Density of states near the Fermi level and substitution energy of point defects in crystals that contain sodium

For 11 point defects in crystals that contain sodium, the density of states near the Fermi level and substitution energy were calculated with PBEsol, using VASP 6.6.1, and the results are collected in the following table.

| crystal | crystal structure | defect | DOS within 0.4 eV of the Fermi level (states/eV per atom) | substitution energy (eV) |
|---|---|---|---|---|
| Na2Ti2Sb2O | I4/mmm | Mg-doped, cell of 35 atoms | 0.497 | 0.35 |
| NaZrAl4 | Pm | Zn-doped, cell of 24 atoms | 0.471 | 0.21 |
| Na3In2Ag | Fd-3m | Zn-doped, cell of 24 atoms | 0.347 | 0.23 |
| NaSn5 | P-42_1m | Cd-doped, cell of 24 atoms | 0.292 | 1.07 |
| NaCu2 | cubic Laves | Li-doped, cell of 24 atoms | 0.283 | −0.02 |
| Na2BrN | P-6m2 | C-doped, cell of 32 atoms | 0.268 | 0.10 |
| NaAg2 | P6/mmm | Cu-doped, cell of 27 atoms | 0.267 | 0.52 |
| KNa3Al2In2 | P-4m2 | Tl-doped, cell of 32 atoms | 0.227 | 0.06 |
| NaAlSi | P4/nmm | Zn-doped, +0.75% biaxial strain in the (001) plane, cell of 24 atoms | 0.194 | 0.26 |
| NaZnSb | P4/nmm | Ga-doped, cell of 24 atoms | 0.121 | 0.16 |
| NaZnH3 | cubic perovskite | Mg-doped, cell of 40 atoms | 0.040 | 0.54 |

The substitution energy ranges from −0.02 eV for Li-doped NaCu2 to 1.07 eV for Cd-doped NaSn5. The density of states near the Fermi level does not follow the substitution energy in any evident way here. All defects considered are neutral. Their energies are given for atoms exchanged with the pure elements.